Crystals of three elements: volume per atom and elastic constant C11

We calculated the volume per atom and elastic constant C11 of 11 crystals of three elements with EAM, using LAMMPS. The results are summarized in the table.

```
crystal            volume per atom (Å³)  C11 (GPa)
Al2CuPt2 (P3m1)                   15.48      119.9
AlCu2Ag (R-3m)                    14.61      136.1
CoCu2Ag2 (R3m)                    14.19      189.2
Cu2AgPt (I4/mmm)                  13.52      193.6
Ag2Au3Pt (P4mm)                   16.53      213.3
CoCu2Pt (P4mm)                    12.14      223.7
Co4PdPt5 (P4/m)                   13.16      227.1
Fe3Pd4Pt (I4/mmm)                 13.60      237.3
NiCu6Pt (P-6m2)                   11.66      241.4
Fe2Co5Ni3 (P3m1)                  11.12      254.7
Fe6Pd5Pt (P4/mmm)                 13.26      276.5
```

At 16.53 Å³, the volume per atom of Ag2Au3Pt is the largest in the set. At the other end is Fe2Co5Ni3, with 11.12 Å³. In most cases, a crystal whose elastic constant C11 is higher has a smaller volume per atom. The trend does not hold for Ag2Au3Pt and AlCu2Ag. Although Ag2Au3Pt has a higher elastic constant C11 (213.3 GPa versus 136.1 GPa), its volume per atom is larger, at 16.53 Å³ compared with 14.61 Å³. The same kind of exception appears for Fe3Pd4Pt and CoCu2Pt. Of the two, Fe3Pd4Pt has the higher elastic constant C11, 237.3 GPa against 223.7 GPa, but its volume per atom is larger: 13.60 Å³ against 12.14 Å³ for CoCu2Pt. On average, the volume per atom is 14.71 Å³ for the 4 crystals that contain silver, and 12.92 Å³ for the rest.